## Crystals of space group C2/m that contain chlorine, calculated volume per atom and band gap

For 8 crystals of space group C2/m that contain chlorine, volume per atom and band gap were calculated with PBEsol using the unnamed plane-wave code and are tabulated below. The formula alone gives the mean atomic mass. It is not a calculated result.

```
crystal	volume per atom (Å³)	mean atomic mass (u)	band gap (eV)
Ta2Cl	17.3	132.45	0.000
In2ICl	31.5	98.00	0.980
Na2Ag3Cl5	20.8	54.68	1.590
Sc7Cl10	23.6	39.36	0.000
Na3ClF2	15.6	23.74	4.866
CoH4Cl2O2	12.6	18.43	0.276
FeH4Cl2O2	11.9	18.09	0.000
MnH4Cl2O2	12.8	17.99	1.527
```

Here the band gap says little about the mean atomic mass.